### Maximum gap near the Fermi level and distance to the site's neighbours across point defects in crystals that contain nitrogen

Here we give calculated maximum gap near the Fermi level and distance to the site's neighbours for 11 point defects in crystals that contain nitrogen. All values come from PBE runs in Quantum ESPRESSO 7.5.

| crystal | crystal structure | defect | max. gap near the Fermi level (eV) | mean distance to neighbours (Å) |
|---|---|---|---|---|
| BN | I-4m2 | 25% Si, −2% biaxial strain in the (001) plane | 3.05 | 1.70 |
| Ga2InN3 | Cmc2_1 | 25% Si | 0.46 | 1.84 |
| Al4P3N | P-43m | C-doped, cell of 32 atoms | 0.47 | 1.99 |
| Al2GaN3 | P6_3mc | 16.7% O | 1.06 | 2.05 |
| Si5GeN8 | I-4 | Sb-doped, cell of 28 atoms | 1.28 | 2.13 |
| Sc5In2N7 | R-3m | 6.67% Ti | 0.60 | 2.18 |
| ScInN2 | P4/mmm | Al-doped, cell of 32 atoms | 0.55 | 2.21 |
| GaN | zinc blende | Hg-doped, cell of 32 atoms | 1.12 | 2.23 |
| Si2GeN4 | P2_1/m | 6.25% S | 2.68 | 2.23 |
| Ga3AlN4 | P3m1 | S-doped, cell of 32 atoms | 1.71 | 2.29 |
| YScAlN3 | P3m1 | 8.33% Se | 0.31 | 2.52 |

Here the distance to the site's neighbours does not follow the maximum gap near the Fermi level in any obvious way. The largest maximum gap near the Fermi level in the table belongs to BN with 25% Si (3.05 eV), the smallest to YScAlN3 with 8.33% Se (0.31 eV).